**Table of mean nearest-neighbour distance and density for crystals that contain silicon**

The following 12 crystals that contain silicon are shown with mean nearest-neighbour distance and density. The calculations used PET-OMAD-S and were run in UPET. The mean atomic mass is fixed by the formula. It is not an output of the calculations.

```
crystal       structure  mean nearest-neighbour distance (Å)  density (g/cm³)  mean atomic mass (u)
CdCu2SiTe4        I-42m                                2.585              5.9                    97
Hf3Si2         P6_3/mmc                                2.581              9.5                   118
ScZr3Si4           Imm2                                2.580              5.2                    54
ZrTaNb2Si8         C222                                2.572              6.4                    57
TiPd3Si3Ge           Pm                                2.482              7.3                    66
TiPdSi2          Pmc2_1                                2.447              6.0                    53
Si5Ge2              R3m                                2.367              3.3                    41
Si5Ge             P-3m1                                2.360              2.9                    36
Si3C                R3m                                2.017              2.8                    24
TiNbSi2C4          P3m1                                1.942              4.3                    31
Si3C2                Cm                                1.848              3.1                    22
NaLiSi2Ge2N6         Cm                                1.821              3.9                    26
```

Where the mean nearest-neighbour distance is larger, the mean atomic mass is mostly higher as well. Compare ScZr3Si4 and TiPd3Si3Ge. The mean nearest-neighbour distance is larger for ScZr3Si4 (2.580 Å) than for TiPd3Si3Ge (2.482 Å). The mean atomic mass is lower for ScZr3Si4 (54 u) than for TiPd3Si3Ge (66 u). The mean nearest-neighbour distance ranges from 1.821 Å for NaLiSi2Ge2N6 to 2.585 Å for CdCu2SiTe4. Hf3Si2 and ZrTaNb2Si8 have nearly the same mean nearest-neighbour distance, 2.581 Å and 2.572 Å. Their mean atomic mass differs clearly, 118 u against 57 u.